# A table of computed band gaps for crystals that contain tin

Using PW91 in ABINIT, we computed the band gaps of 13 crystals that contain tin. The table summarizes these results. Before computing these properties, we relaxed each structure with PBEsol. The mean atomic mass column requires no calculation. The formula alone determines it.

| crystal | structure | mean atomic mass (u) | band gap (eV) |
|---|---|---|---|
| CoNi2Sn | Heusler | 73.76 | 0.00 |
| ZnSnO3 | R3c | 46.42 | 1.29 |
| Ni2CuSn | Heusler | 74.91 | 0.00 |
| SnO2 | P3_121 | 50.24 | 1.84 |
| CdSnO3 | R3c | 55.82 | 0.78 |
| Ti2SnO6 | C222 | 34.49 | 3.62 |
| SnO2 | Pbcn | 50.24 | 1.31 |
| Ti2Sn | P6_3/mmc | 71.48 | 0.00 |
| TiSnPb2O6 | Pmm2 | 67.70 | 2.14 |
| HfSnO4 | Cmmm | 60.20 | 2.35 |
| Si2GeSn | Pmm2 | 61.88 | 0.00 |
| Ni2AuSn | Heusler | 108.27 | 0.00 |
| Ge2SnO6 | C222 | 40.00 | 2.60 |

- We separate the 8 crystals that contain oxygen from the rest. Their mean band gap is 1.99 eV, against 0.00 eV for the others.
- In most cases, the crystals with a larger band gap have a lower mean atomic mass.
- Compare HfSnO4 with ZnSnO3. The band gap is larger for HfSnO4 (2.35 eV against 1.29 eV). The mean atomic mass is higher for HfSnO4 (60.20 u against 46.42 u).
- The comparison of TiSnPb2O6 with CdSnO3 gives another counterexample. For TiSnPb2O6, the band gap is 2.14 eV, and for CdSnO3, it is 0.78 eV. Despite the larger band gap, TiSnPb2O6 has a mean atomic mass of 67.70 u, which is higher than the 55.82 u of CdSnO3.

The band gaps here come from PW91. Such values are usually smaller than measured ones.